Listed here are 14 crystals of four elements with their band gap, effective electron mass, mean nearest-neighbour distance and effective hole mass, as calculated with optB88-vdW in SIESTA.

\begin{tabular}{lrrrr}
\hline
crystal & band gap (eV) & electron mass (mₑ) & mean nearest-neighbour distance (Å) & hole mass (mₑ) \\
\hline
TiZn2GeO6 (R3) & 2.5 & 1.332 & 1.917 & 2.9 \\
Hf2SiGeO8 (I-4m2) & 4.4 & 0.588 & 1.779 & 2.6 \\
Sr2HfPbO6 (C2/m) & 1.6 & 0.373 & 2.179 & 2.4 \\
NaMn2InS4 (I-42m) & 1.4 & 1.697 & 2.446 & 1.6 \\
Ba3HfTi2O9 (P-3m1) & 2.1 & 0.649 & 2.181 & 1.2 \\
YScAl2O6 (P-3m1) & 3.9 & 0.434 & 1.943 & 1.2 \\
Al2GaInN4 (Pm) & 1.7 & 0.215 & 1.944 & 1.0 \\
Mg5TeSe2S2 (I-4m2) & 2.0 & 0.212 & 2.571 & 0.7 \\
ZnBeTeSe (P3m1) & 1.5 & 0.145 & 2.360 & 0.3 \\
MnCdSeS (Cm) & 0.5 & 0.097 & 2.498 & 0.3 \\
AlGaInP3 (P3m1) & 0.8 & 0.107 & 2.433 & 0.3 \\
Zn6Te2Se3S (P3m1) & 0.4 & 0.084 & 2.472 & 0.2 \\
AlGa2AsP2 (P3m1) & 1.1 & 0.086 & 2.420 & 0.2 \\
Ga2In2Se3S (P3m1) & 0.3 & 0.072 & 2.584 & 0.1 \\
\hline
\end{tabular}

No crystal here exceeds the effective hole mass of TiZn2GeO6, which is 2.9 mₑ, and none falls below that of Ga2In2Se3S, which is 0.1 mₑ. A larger effective electron mass mostly goes with a larger effective hole mass in this table. The effective hole mass of Ba3HfTi2O9 is smaller than that of Sr2HfPbO6 (1.2 mₑ against 2.4 mₑ), even though Ba3HfTi2O9 has the larger effective electron mass (0.649 mₑ against 0.373 mₑ). I also find the tendency broken by NaMn2InS4 and Hf2SiGeO8. The effective electron mass of NaMn2InS4 is larger, 1.697 mₑ compared with 0.588 mₑ for Hf2SiGeO8, but its effective hole mass is smaller, at 1.6 mₑ against 2.6 mₑ. Taking only the 5 crystals that contain oxygen, I get a mean effective hole mass of 2.1 mₑ. For the rest the mean is 0.5 mₑ.